The table lists the calculated layer spacing and energy above the bulk of 11 sheets that contain oxygen, obtained at the SevenNet-l3i5+D3(BJ) level with SevenNet.

```
crystal       form  layer spacing (Å)  energy above the bulk (J/m²)
SnO2      3 layers               4.47                          0.34
HfO2      2 layers               4.60                          0.38
ZnSn3O4   2 layers               4.77                          0.41
Tl2O      2 layers               6.28                          0.41
ZnSn5O6   2 layers               4.78                          0.44
LiHO      3 layers               4.02                          0.46
MgZnH4O4  2 layers               4.58                          0.57
PtO2      4 layers               4.13                          0.71
V2WMoO10  2 layers               4.29                          0.77
CuH2SO5   2 layers               4.98                          0.85
ZnI2O6    2 layers               4.62                          0.89
```

In this table, the layer spacing and the energy above the bulk showed no clear relation to each other. MgZnH4O4 and ZnI2O6 matched closely in layer spacing, with 4.58 Å and 4.62 Å, while their energies above the bulk of 0.57 J/m² and 0.89 J/m² were clearly apart. The energy above the bulk ranged from 0.34 J/m² for SnO2 to 0.89 J/m² for ZnI2O6.